The table below lists the effective hole mass and minimum direct gap of 9 crystals that contain lead. All values were calculated with WC in FLEUR. Structural relaxation was not part of these runs. It had been done before, with PBE.

| crystal | structure | hole mass (mₑ) | minimum direct gap (eV) |
|---|---|---|---|
| Li4PbSe2I2 | P4/mmm | 0.94 | 0.79 |
| Pb2SbBr | P3m1 | 0.88 | 0.68 |
| Si2PbC3 | Imm2 | 0.83 | 0.74 |
| PbZrO3 | I4/mcm | 0.79 | 2.23 |
| ZnPbTeSe | P3m1 | 0.38 | 0.85 |
| CdPb2Se3 | P-3m1 | 0.36 | 0.48 |
| BaPbO2 | P4/mmm | 0.19 | 0.68 |
| RbPbBr3 | cubic perovskite | 0.16 | 1.66 |
| Ge2PbTe3 | P-3m1 | 0.08 | 0.54 |

The minimum direct gap and the effective hole mass show no clear relation in this table.